**Surface energy and work function of films with (110) faces**

The surface energy and work function in the following table were computed in GPAW with local orbitals with PBE, for 10 films with (110) faces.

| crystal | crystal structure | film | surface energy (J/m²) | work function (eV) |
|---|---|---|---|---|
| MgAu(110) | CsCl type | 14.0 Å | 0.98 | 4.2 |
| ZnSnSb2(110) | I-42d | 6.8 Å | 0.51 | 4.5 |
| Li2AlPd(110) | F-43m | 6.5 Å | 1.03 | 3.7 |
| InAu(110) | P4/mmm | 13.4 Å | 0.42 | 4.3 |
| HfN(110) | rock salt | 9.6 Å | 2.78 | 3.5 |
| CuSe2(110) | Pa-3 | 6.6 Å | 0.52 | 4.8 |
| AlCo(110) | CsCl type | 14.1 Å | 2.25 | 4.8 |
| AlInCu(110) | half-Heusler | 6.5 Å | 0.85 | 4.2 |
| ZnO(110) | rock salt | 7.7 Å | 1.65 | 5.0 |
| ZrHfN2(110) | P4/mmm | 9.1 Å | 1.60 | 2.2 |

I don't see a clear connection between the surface energy and the work function in these results. The smallest work function belongs to ZrHfN2(110), at 2.2 eV. The largest belongs to ZnO(110), at 5.0 eV.